### A table of formation energy and volume per atom for crystals that contain germanium

SevenNet calculations at the SevenNet-l3i5 level supplied the formation energy and volume per atom of the 18 crystals that contain germanium collected here.

| crystal | structure | formation energy (eV/atom) | volume per atom (Å³) |
|---|---|---|---|
| GeSnC14 | P-4m2 | 1.024 | 7.598 |
| Co2SiGe | P2_1 | -0.424 | 11.685 |
| MnCo2Ge | Heusler | -0.283 | 11.786 |
| ZnGeO2 | Cmc2_1 | -1.113 | 12.217 |
| Si2GeO6 | C2 | -2.388 | 13.650 |
| NiRuSiGe | Pm | -0.454 | 13.712 |
| CoPtSiGe | Pm | -0.485 | 14.180 |
| VAlGe | Fdd2 | -0.306 | 14.558 |
| Hf2V2Si3Ge | Pm | -0.496 | 15.743 |
| RuSiGe | half-Heusler | -0.216 | 16.233 |
| ZrNiPt2Ge4 | Pm | -0.515 | 16.890 |
| TiSiGeO6 | P2 | -2.458 | 17.029 |
| CsRbGeF6 | F-43m | -2.805 | 20.089 |
| ZnCu2GeSe2S2 | Pmn2_1 | -0.408 | 20.769 |
| ZnGeAs2 | P-4m2 | -0.160 | 23.604 |
| Ge4Te2SeS | Pmm2 | -0.135 | 26.098 |
| La6ZnGeC2 | P4/mmm | -0.284 | 28.020 |
| Ge3Sb4 | P31c | 0.178 | 31.851 |

Of all the crystals listed, GeSnC14 has the highest formation energy (1.024 eV/atom) and CsRbGeF6 the lowest formation energy (-2.805 eV/atom). Knowing the volume per atom of a crystal here says little about its formation energy.

Among the 3 crystals that contain oxygen, the mean formation energy is -1.986 eV/atom, compared with -0.385 eV/atom among the others. Compare Si2GeO6 and NiRuSiGe: nearly equal in volume per atom (13.650 Å³ and 13.712 Å³), they differ clearly in formation energy (-2.388 eV/atom and -0.454 eV/atom).